Calculated longitudinal speed of sound and elastic constant C33 for crystals of three elements

Below are the longitudinal speed of sound and elastic constant C33 of 18 crystals of three elements. We calculated them with PBEsol, using GPAW 26.7.0. One column is different: the mean atomic mass is taken from the formula, not from the calculations.

<table>
<tr><th>crystal</th><th>structure</th><th>mean atomic mass (u)</th><th>longitudinal speed of sound (km/s)</th><th>C33 (GPa)</th></tr>
<tr><td>Hg3TeS2</td><td>I-4m2</td><td>132</td><td>3.02</td><td>60.6</td></tr>
<tr><td>TiRu2W</td><td>P4/mmm</td><td>108</td><td>5.85</td><td>375.9</td></tr>
<tr><td>LuAlIn2</td><td>P4/mmm</td><td>108</td><td>3.80</td><td>116.5</td></tr>
<tr><td>Ag2PbS2</td><td>P-3m1</td><td>97</td><td>3.63</td><td>98.6</td></tr>
<tr><td>Ta2VN3</td><td>P-62m</td><td>76</td><td>7.03</td><td>710.6</td></tr>
<tr><td>CuPbO2</td><td>P4/mmm</td><td>76</td><td>4.51</td><td>134.6</td></tr>
<tr><td>Ti2RuMo</td><td>P4/mmm</td><td>73</td><td>6.22</td><td>341.6</td></tr>
<tr><td>CsLiSe</td><td>P4/nmm</td><td>73</td><td>2.97</td><td>28.6</td></tr>
<tr><td>LaLuO3</td><td>P3m1</td><td>72</td><td>4.58</td><td>154.0</td></tr>
<tr><td>Y4As2S3</td><td>P-6m2</td><td>67</td><td>4.99</td><td>133.5</td></tr>
<tr><td>TaVC2</td><td>P4/mmm</td><td>64</td><td>7.71</td><td>748.4</td></tr>
<tr><td>LuYO3</td><td>P3m1</td><td>62</td><td>5.26</td><td>189.9</td></tr>
<tr><td>ZnSiAs2</td><td>I-42d</td><td>61</td><td>5.34</td><td>114.0</td></tr>
<tr><td>MnFeNi</td><td>P3m1</td><td>56</td><td>7.33</td><td>574.6</td></tr>
<tr><td>Rb2PtH4</td><td>I4/mmm</td><td>53</td><td>2.41</td><td>32.4</td></tr>
<tr><td>AlInP2</td><td>P-4m2</td><td>51</td><td>5.87</td><td>107.8</td></tr>
<tr><td>Mg3HgS4</td><td>P-4m2</td><td>50</td><td>4.76</td><td>66.1</td></tr>
<tr><td>BAsO4</td><td>I-4</td><td>25</td><td>5.48</td><td>107.7</td></tr>
</table>

The highest elastic constant C33 belongs to TaVC2, with 748.4 GPa. The lowest elastic constant C33 belongs to CsLiSe, with 28.6 GPa. Compare the elastic constant C33 with the longitudinal speed of sound. In most cases the crystal whose elastic constant C33 is higher also has the higher longitudinal speed of sound. CuPbO2 is an exception. Its elastic constant C33 is higher than that of BAsO4 (134.6 GPa against 107.7 GPa). Yet its longitudinal speed of sound is lower: 4.51 km/s against 5.48 km/s.